Density and lattice parameter a of crystals of the CdI2 type

For 13 crystals of the CdI2 type, the table reports the density and lattice parameter a. These are calculated values: MACE was used with MACE-MPA-0+D3(BJ) throughout. The mean atomic mass in the table is not a result of the calculations. It follows directly from the chemical formula.

| crystal | density (g/cm³) | a (Å) | mean atomic mass (u) |
|---|---|---|---|
| BaI2 | 4.3 | 5.134 | 130.38 |
| MgI2 | 4.5 | 4.146 | 92.70 |
| SnSe2 | 5.9 | 3.815 | 92.22 |
| ZrSe2 | 5.6 | 3.729 | 83.06 |
| HfSe2 | 7.8 | 3.711 | 112.14 |
| SnS2 | 4.6 | 3.656 | 60.94 |
| ZrS2 | 3.9 | 3.632 | 51.78 |
| MgCl2 | 2.4 | 3.626 | 31.74 |
| HfS2 | 6.2 | 3.597 | 80.87 |
| PtS2 | 7.9 | 3.550 | 86.40 |
| SiSe2 | 5.0 | 3.455 | 62.01 |
| SiS2 | 2.8 | 3.261 | 30.74 |
| BeCl2 | 2.4 | 3.239 | 26.64 |

BaI2 has the largest lattice parameter a in this set, 5.134 Å, while BeCl2 has the smallest, 3.239 Å. The mean atomic mass and the lattice parameter a tend to go together in this table: a higher mean atomic mass usually comes with a larger lattice parameter a. Not every pair follows the trend. PtS2, whose mean atomic mass is higher than that of SnS2 (86.40 u versus 60.94 u), has a lattice parameter a of 3.550 Å, which is smaller than the 3.656 Å found for SnS2.